**Volume per atom, net spin moment per atom and density of crystals that contain hafnium**

Table 1 lists the volume per atom, net spin moment per atom and density of 6 crystals that contain hafnium, calculated at the r2SCAN level with the unnamed code. The column of mean atomic masses follows from the composition alone and required no calculation.

```
crystal,structure,volume per atom (Å³),net moment per atom (μB),density (g/cm³),mean atomic mass (u)
HfVF6,Fm-3m,16.8,0.4,4.3,42.93
K2HfRuO6,Fm-3m,12.7,0.2,5.9,45.38
HfVS4,P2_1/m,18.4,0.2,5.4,59.61
HfVW2Si4,Pm,14.6,0.1,10.1,88.68
HfTi2VO8,Pmm2,10.0,0.1,6.2,37.76
HfTi2NbO8,Cmmm,11.4,0.1,6.0,41.26
```

Among the crystals listed, the highest density is found for HfVW2Si4, at 10.1 g/cm³, while HfVF6 has the lowest, at 4.3 g/cm³. Crystals with a higher density tend to have a smaller net spin moment per atom.

Some of these crystals exist only on paper, and calculations of this kind cannot tell whether all of them can be made.